Elastic constant C11, minimum direct gap and shear modulus for a set of crystals of space group R-3m

Calculations with PBEsol in VASP 6.6.1 were carried out for 18 crystals of space group R-3m, and the resulting elastic constant C11, minimum direct gap and shear modulus are tabulated below.

```
crystal,C11 (GPa),minimum direct gap (eV),shear modulus (GPa)
K4BeSb2,24.98,1.074,5.47
Cs3RbI3Cl,25.39,3.674,8.50
K3Cu3Sb2,38.69,1.165,11.30
GaIn3H12,58.99,1.800,22.15
BaSnTe2,61.15,1.198,20.22
Ba2CuIO2,68.49,2.151,14.69
NaAgF2,68.70,1.562,4.59
SnPb4Te3S2,87.63,0.231,28.94
NaScSe2,99.84,1.882,29.67
LiCu3O2,109.81,1.263,8.62
NaScF4,132.51,6.284,33.83
GaN,306.41,1.150,93.84
SrHfN2,342.70,0.732,123.74
HfGe5N8,437.27,0.976,137.31
MgZrN2,437.75,2.011,131.44
HfZnN2,456.34,2.583,56.15
ZrSi5N8,540.45,1.486,182.52
ZnSiN2,544.08,2.785,126.76
```

The shear modulus ranges from 4.59 GPa for NaAgF2 to 182.52 GPa for ZrSi5N8. On the whole, a higher elastic constant C11 is accompanied by a higher shear modulus, though some exceptions occur. Exceptions do occur. For NaAgF2, an elastic constant C11 of 68.70 GPa is found together with a shear modulus of 4.59 GPa, and for K3Cu3Sb2, an elastic constant C11 of 38.69 GPa together with a shear modulus of 11.30 GPa. Thus NaAgF2 has the higher elastic constant C11, but its shear modulus is lower. The table may be divided into the 7 crystals that contain nitrogen and the others. The mean shear modulus is 121.68 GPa in the first group and 17.09 GPa in the second.